This table holds calculated values of the band gap, mean nearest-neighbour distance and surface energy for 7 films with (010) faces that contain nitrogen, obtained with r2SCAN+rVV10 in the unnamed code.

```
crystal,crystal structure,film,band gap (eV),mean nearest-neighbour distance (Å),surface energy (J/m²)
YSc2In2N5(010),Imm2,9.2 Å,1.38,2.2607,1.27
ZrHfTiN3(010),Imm2,9.0 Å,0.00,2.1352,1.86
AlGa3PN3(010),Cm,6.7 Å,2.00,1.9160,1.11
ScAlN2(010),Pna2_1,3.4 Å,2.42,1.8435,1.89
KCSN(010),Pbcm,6.6 Å,4.80,1.6830,0.28
SiGeN2O(010),Cm,6.0 Å,2.43,1.6746,2.19
Si2N2O(010),Cmc2_1,11.0 Å,3.67,1.6455,2.42
```

KCSN(010) has the largest band gap in the table, 4.80 eV, and ZrHfTiN3(010) has the smallest, 0.00 eV. On the whole, the band gap falls as the mean nearest-neighbour distance rises, with some exceptions. Compared with ZrHfTiN3(010), YSc2In2N5(010) has a larger mean nearest-neighbour distance, 2.2607 Å against 2.1352 Å, but a band gap that is larger, 1.38 eV against 0.00 eV. With 1.6830 Å and 1.6746 Å, the mean nearest-neighbour distance of KCSN(010) and SiGeN2O(010) is almost equal, while the band gap is 4.80 eV for KCSN(010) and 2.43 eV for SiGeN2O(010).